Crystals of space group I-4: Poisson's ratio and birefringence

This table contains 11 crystals of space group I-4 together with their Poisson's ratio and birefringence, each calculated with PBEsol as implemented in VASP.

| crystal | Poisson's ratio | birefringence, extraordinary less ordinary index |
|---|---|---|
| BPO4 | 0.11 | 0.01 |
| Al2CdSe4 | 0.27 | −0.02 |
| Ca2WMoO8 | 0.32 | 0.02 |
| GeSnS4 | 0.25 | 0.08 |
| SrMo2PbO8 | 0.32 | −0.05 |
| ZrHfGe2O8 | 0.32 | −0.06 |
| TiSiO4 | 0.38 | 0.00 |
| YTaSi2O8 | 0.30 | −0.04 |
| MgAl2GeN4 | 0.27 | −0.01 |
| BeSO4 | 0.11 | 0.01 |
| AlGaS5 | 0.15 | −0.67 |

The 3 crystals that contain sulfur have a mean Poisson's ratio of 0.17, compared with 0.29 for the others. No clear relation between the birefringence and the Poisson's ratio is apparent in this table.